### Data brief: maximum zone-centre phonon frequency without LO shift and band gap of crystals of space group R-3m

Below are maximum zone-centre phonon frequency without LO shift and band gap of 6 crystals of space group R-3m. None of the values is measured. They were computed in Quantum ESPRESSO with PBEsol.

```json
[
  {"crystal": "Rh", "max. phonon at Γ, no LO shift (cm⁻¹)": 236.73, "band gap (eV)": 0.0},
  {"crystal": "Pd", "max. phonon at Γ, no LO shift (cm⁻¹)": 204.13, "band gap (eV)": 0.0},
  {"crystal": "CaGe2", "max. phonon at Γ, no LO shift (cm⁻¹)": 226.29, "band gap (eV)": 0.0},
  {"crystal": "Cu2S", "max. phonon at Γ, no LO shift (cm⁻¹)": 398.46, "band gap (eV)": 0.7},
  {"crystal": "Ba2BrN", "max. phonon at Γ, no LO shift (cm⁻¹)": 348.83, "band gap (eV)": 1.0},
  {"crystal": "CsRbH2", "max. phonon at Γ, no LO shift (cm⁻¹)": 716.46, "band gap (eV)": 2.2}
]
```

The trend is positive. A larger band gap usually comes with a higher maximum zone-centre phonon frequency without LO shift. Ba2BrN and Cu2S form an exception. Ba2BrN has a larger band gap (1.0 eV against 0.7 eV). Its maximum zone-centre phonon frequency without LO shift is lower all the same (348.83 cm⁻¹ against 398.46 cm⁻¹).